**Crystals that contain hafnium: minimum direct gaps**

For 18 crystals that contain hafnium, the table gives the minimum direct gaps as calculated with HSE06 in VASP. Before these calculations, we relax the crystal structures with LDA. The column of mean atomic mass needs no calculation. We read it off the formula.

| crystal | minimum direct gap (eV) | mean atomic mass (u) |
|---|---|---|
| HfSi7C8 (P3m1) | 2.06 | 29.4 |
| HfTiMn2O6 (R3) | 2.76 | 43.2 |
| HfTiO4 (P2_1/c) | 3.75 | 48.4 |
| HfTiO4 (I-4m2) | 4.08 | 48.4 |
| HfTiO4 (I4_1/a) | 5.10 | 48.4 |
| Ba2HfSi2O8 (P4bm) | 6.09 | 49.0 |
| ZrHf2TiO8 (P-42m) | 5.24 | 52.0 |
| Hf3Ge3N8 (Pm) | 2.75 | 61.8 |
| KLaHf2O6 (Pmm2) | 5.36 | 63.1 |
| Ba2ZrHfO6 (Fm-3m) | 4.93 | 64.0 |
| Hf2NbIrO8 (Cmm2) | 2.04 | 64.2 |
| Sr2HfPbO6 (Amm2) | 3.03 | 65.7 |
| HfO2 (P4_2/mnm) | 5.71 | 70.2 |
| HfO2 (rutile) | 5.71 | 70.2 |
| HfO2 (P4_2/nmc) | 6.48 | 70.2 |
| Hf5GeN8 (Pm) | 2.55 | 76.9 |
| Hf5GeN8 (I-4) | 2.56 | 76.9 |
| HfPtGe (half-Heusler) | 2.35 | 148.7 |

The minimum direct gap ranges from 2.04 eV for Hf2NbIrO8 to 6.48 eV for HfO2 (P4_2/nmc). We see no clear link between the mean atomic mass and the minimum direct gap here. The 13 crystals that contain oxygen have a mean minimum direct gap of 4.64 eV, while the others average 2.45 eV. A similar mean atomic mass does not guarantee a similar minimum direct gap: HfTiO4 (P2_1/c) and Ba2HfSi2O8 give 48.4 u and 49.0 u, but 3.75 eV and 6.09 eV.